**Crystals that contain aluminium: bulk modulus and maximum zone-centre phonon frequency without LO shift**

The table lists the bulk modulus and maximum zone-centre phonon frequency without LO shift of 17 crystals that contain aluminium. All values were calculated with WC in SIESTA.

| crystal | structure | bulk modulus (GPa) | max. phonon at Γ, no LO shift (cm⁻¹) |
|---|---|---|---|
| ZnAlSbSe | R3m | 54.3 | 344.8 |
| AlSb | wurtzite | 54.7 | 322.1 |
| AlIn2SbAs2 | Imm2 | 55.0 | 337.3 |
| Al2In | CdI2 type | 58.0 | 255.4 |
| Al2SbAs | R3m | 61.2 | 358.4 |
| MgAlSi | P4/nmm | 65.1 | 358.1 |
| Al2GaInSe6 | R3 | 70.5 | 298.5 |
| AlIn3P4 | P-43m | 70.5 | 397.6 |
| AlAs | zinc blende | 70.8 | 357.3 |
| ZnAlPSe | R3m | 73.2 | 445.4 |
| CaAl2C2 | P2/m | 100.2 | 872.9 |
| AlFeBi2O6 | R3 | 136.9 | 679.4 |
| Ta2Al3Co | R-3m | 186.1 | 563.1 |
| Al2NiRu | P4/mmm | 197.2 | 391.0 |
| ScAlO3 | R-3 | 207.6 | 692.2 |
| NbAlO4 | P2/c | 207.7 | 835.2 |
| AlN | rock salt | 259.4 | 469.9 |

The table shows a trend. Where the maximum zone-centre phonon frequency without LO shift is higher, the bulk modulus is mostly higher. Compare CaAl2C2 and AlN. CaAl2C2 has the higher maximum zone-centre phonon frequency without LO shift, 872.9 cm⁻¹ against 469.9 cm⁻¹. But its bulk modulus is lower, 100.2 GPa against 259.4 GPa. The maximum zone-centre phonon frequency without LO shift is almost equal for AlIn3P4 and Al2NiRu, at 397.6 cm⁻¹ and 391.0 cm⁻¹. The bulk modulus is not: 70.5 GPa for AlIn3P4, 197.2 GPa for Al2NiRu.